### Films that contain selenium, calculated band gap, ionisation energy and electron affinity

The table lists band gap, ionisation energy and electron affinity for 14 films that contain selenium, calculated with LDA in SIESTA. Structures were relaxed beforehand with PBEsol.

```
crystal             crystal structure    film  band gap (eV)  ionisation energy (eV)  electron affinity (eV)
CdPb2SeS2(10-10)                P-3m1   3.6 Å            0.3                   4.573                     4.2
NaLiSb2Se4(010)                    Cm  11.5 Å            0.4                   4.966                     4.5
GeSnSeS(11-20)                    R3m   6.0 Å            0.5                   4.653                     4.2
Sn4PbSe5(100)                  I4/mmm   8.5 Å            0.7                   4.713                     4.0
Sn5Se4S(11-20)                   R-3m   8.4 Å            0.7                   4.733                     4.0
YInTeSe(11-20)                    R3m   8.4 Å            0.9                   4.279                     3.4
Hg3Te2Se(11-20)                  P3m1   9.0 Å            0.9                   5.196                     4.3
InTlSe2(101)                   I4/mcm  10.4 Å            1.2                   4.901                     3.7
SnPbSeS(11-20)                    R3m   4.2 Å            1.3                   4.785                     3.5
Zn4HgTe2Se3(11-20)                R3m   8.3 Å            1.5                   5.554                     4.0
Cd2TeSe(11-20)                   P3m1   6.7 Å            1.8                   5.726                     3.9
MgCdSe2(11-20)                   P3m1  10.7 Å            1.9                   6.168                     4.2
ZnCdSeS(11-20)                   P3m1   8.0 Å            2.0                   6.005                     4.0
Zn3BeSeS3(11-20)                  R3m   3.8 Å            3.5                   6.357                     2.8
```

Crystals with a higher ionisation energy mostly have a larger band gap as well. NaLiSb2Se4(010) and YInTeSe(11-20) break the pattern. The ionisation energy of NaLiSb2Se4(010) is higher (4.966 eV against 4.279 eV), but its band gap is smaller (0.4 eV against 0.9 eV).